### The formation energy, density and volume per atom of crystals that contain sodium

We look at 11 crystals that contain sodium in this table. The columns hold the formation energy, density and volume per atom. Every value was calculated with UPET 0.3.1 using PET-OMat-S+D3(BJ).

\begin{tabular}{lrrrr}
\hline
crystal & structure & formation energy (eV/atom) & density (g/cm³) & volume per atom (Å³) \\
\hline
NaCl & CsCl type & -1.95 & 2.399 & 20.2 \\
Na2ZnSe2 & Ibam & -0.94 & 3.914 & 22.8 \\
Na4Se5S & Cm & -0.69 & 3.720 & 23.2 \\
K2NaNb3S9 & P3m1 & -1.01 & 3.188 & 23.2 \\
Na2BrCl & R-3m & -1.95 & 2.835 & 23.6 \\
NaBr & rock salt & -1.83 & 3.338 & 25.6 \\
NaAlTe2 & I4/mcm & -0.67 & 4.610 & 27.5 \\
NaLaMg4Sb4 & P2/m & -0.60 & 4.418 & 28.0 \\
NaIn2AgSe4 & I-4 & -0.56 & 4.854 & 28.9 \\
NaScTe2 & I4/mcm & -0.99 & 4.616 & 29.1 \\
NaI & rock salt & -1.54 & 3.859 & 32.2 \\
\hline
\end{tabular}

Compare Na2ZnSe2 and NaI. Their density is nearly the same: 3.914 g/cm³ and 3.859 g/cm³. Their formation energy is clearly not: -0.94 eV/atom and -1.54 eV/atom. Now compare density and formation energy. Crystals with a higher density mostly have a higher formation energy as well. This is a tendency, not a strict rule. Not every pair follows the trend. For NaScTe2 the density is 4.616 g/cm³ and the formation energy is -0.99 eV/atom. For Na4Se5S they are 3.720 g/cm³ and -0.69 eV/atom. So NaScTe2 has the higher density, but its formation energy is lower.